Calculated transverse speed of sound and mean nearest-neighbour distance of crystals of space group R3

For 10 crystals of space group R3, the transverse speed of sound and mean nearest-neighbour distance were obtained from SevenNet-0 calculations in SevenNet and are collected in the following table. The mean atomic mass in the table is not a result of the calculations but follows directly from the chemical formula.

| crystal | transverse speed of sound (km/s) | mean atomic mass (u) | mean nearest-neighbour distance (Å) |
|---|---|---|---|
| Si3Ge3N8 | 4.96 | 30 | 1.774 |
| LuYSc2O6 | 3.50 | 45 | 2.134 |
| Li7HfO6 | 3.30 | 23 | 1.958 |
| Ti2ZnNiO6 | 3.25 | 32 | 1.917 |
| ScGaIn2O6 | 3.12 | 44 | 2.067 |
| Li4TaNb2BiO12 | 3.10 | 40 | 1.974 |
| ScAlGaInS6 | 2.61 | 45 | 2.456 |
| Sc2RuBiO6 | 2.41 | 50 | 2.103 |
| Fe2RuBiO6 | 2.31 | 52 | 2.058 |
| Ni3RuSi4 | 2.25 | 49 | 2.376 |

Crystals with a higher mean atomic mass tend to have a larger mean nearest-neighbour distance as well. A deviation is observed for Fe2RuBiO6 compared with ScAlGaInS6. Its mean atomic mass is higher (52 u against 45 u), but its mean nearest-neighbour distance (2.058 Å) is smaller than that of ScAlGaInS6 (2.456 Å). Among the crystals considered, ScAlGaInS6 has the largest mean nearest-neighbour distance, at 2.456 Å, while the smallest mean nearest-neighbour distance, 1.774 Å, is obtained for Si3Ge3N8.